**Minimum direct gap, ionisation energy and electron affinity in a set of films that contain oxygen**

The 9 films that contain oxygen in the table below are compared by their minimum direct gap, ionisation energy and electron affinity, which were computed with VASP at the TPSS level. Before these calculations, the structures of the crystals had been relaxed with a different method, r2SCAN.

| crystal | crystal structure | film | minimum direct gap (eV) | ionisation energy (eV) | electron affinity (eV) |
|---|---|---|---|---|---|
| SiO2(0001) | P3_221 | 5.5 Å | 3.9 | 8.301 | 4.5 |
| SnO2(110) | rutile | 13.5 Å | 1.1 | 7.530 | 6.5 |
| BeO(001) | P4_2/mnm | 10.8 Å | 5.7 | 6.975 | 1.3 |
| GeO2(101) | rutile | 4.8 Å | 3.6 | 8.204 | 4.6 |
| ZnO(110) | zinc blende | 9.7 Å | 1.2 | 5.819 | 4.6 |
| Cs2O(11-20) | R-3m | 12.4 Å | 1.0 | 2.016 | 1.1 |
| RbO(100) | Immm | 8.3 Å | 1.0 | 1.865 | 0.8 |
| Hf2N2O(101) | I4/mmm | 7.4 Å | 3.1 | 4.948 | 2.3 |
| SiGeO4(100) | Cmmm | 12.3 Å | 3.2 | 8.093 | 4.9 |

There is a tendency in the table for a larger electron affinity to go together with a higher ionisation energy, even if not every crystal fits it. One exception can be seen when comparing SnO2(110) with SiO2(0001). Although SnO2(110) has the larger electron affinity (6.5 eV against 4.5 eV), its ionisation energy of 7.530 eV is lower than that of SiO2(0001), which is 8.301 eV.